This table holds the calculated change in volume per atom and distance to the site's neighbours of 10 point defects in crystals that contain germanium. The calculations were done in GPAW 26.7.0 at the PBE level.

| crystal | crystal structure | defect | change in volume (%) | mean distance to neighbours (Å) |
|---|---|---|---|---|
| Ge3TeSeS | Cm | Bi-doped, −1.5% biaxial strain in the (11-20) plane, cell of 24 atoms | 1.697 | 3.056 |
| Si5Ge3 | Pm | 16.7% As | -0.035 | 2.484 |
| Nb3Ge | Pm-3n | 25% Bi | 3.351 | 2.996 |
| GeTe | R3m | 12.5% Sb | 1.340 | 3.052 |
| SiGe4 | R3m | Al-doped, cell of 30 atoms | 0.240 | 2.481 |
| Ge | P6_3/mmc | 12.5% P | -1.277 | 2.432 |
| SiGe11 | P3m1 | In-doped, cell of 48 atoms | 1.088 | 2.598 |
| W3Si5Ge | Fmm2 | As-doped, cell of 27 atoms | 0.969 | 2.687 |
| Si3Ge4Pb | Pm | 16.7% Bi | 5.417 | 2.805 |
| Ti2SiGe | Pmmm | In-doped, cell of 32 atoms | 1.752 | 2.889 |

In most cases, the crystal with the larger change in volume per atom also has the larger distance to the site's neighbours. This does not hold for Si3Ge4Pb with 16.7% Bi and Bi-doped Ge3TeSeS. The change in volume per atom of Si3Ge4Pb with 16.7% Bi is larger (5.417 % against 1.697 %), but its distance to the site's neighbours of 2.805 Å is smaller than the 3.056 Å of Bi-doped Ge3TeSeS.